Calculations with r2SCAN in GPAW were carried out for 6 crystals of two elements. The table gives the resulting band gap and maximum atomic spin moment. All calculations were performed on structures that had been relaxed beforehand with r2SCAN+rVV10. Unlike the other columns, the mean atomic mass is derived from the formula alone and was not calculated.

```
crystal  structure  band gap (eV)  mean atomic mass (u)  max. spin moment of an atom (μB)
NiBr2         R-3m            1.7                 72.83                               1.5
NiCl2         R-3m            2.2                 43.20                               1.6
CoCl2         R-3m            1.5                 43.28                               2.6
FeI2     CdI2 type            0.0                103.21                               3.4
FeBr2    CdI2 type            0.0                 71.88                               3.5
FeCl2    CdI2 type            0.0                 42.25                               3.5
```

A larger maximum atomic spin moment mostly goes together with a smaller band gap in this table. One departure from the trend concerns NiCl2 and NiBr2. With a maximum atomic spin moment of 1.6 μB, NiCl2 lies above NiBr2 at 1.5 μB, but its band gap, 2.2 eV, is larger than that of NiBr2, 1.7 eV. Averaged over the 3 crystals that contain iron, the maximum atomic spin moment is 3.5 μB. For the others, the average is 1.9 μB.